### How sheets that contain selenium differ in ionisation energy and effective electron mass

None of the values below were measured. The ionisation energy and effective electron mass of these 9 sheets that contain selenium were calculated with rev-vdW-DF2 in VASP.

```
crystal            form  ionisation energy (eV)  electron mass (mₑ)
Ge2SeS         3 layers                     4.9                 1.7
PdPtSe2S2  single layer                     5.4                 0.8
W2Se3S         2 layers                     5.0                 0.6
WSe2           2 layers                     5.2                 0.6
HfSe2          4 layers                     5.7                 0.3
InSe           3 layers                     5.7                 0.1
SnSe           3 layers                     4.6                 0.1
Sb2Te2Se   single layer                     5.3                 0.1
BiSbTe2Se      2 layers                     5.2                 0.1
```

In this table, effective electron mass and ionisation energy show no clear relation to each other.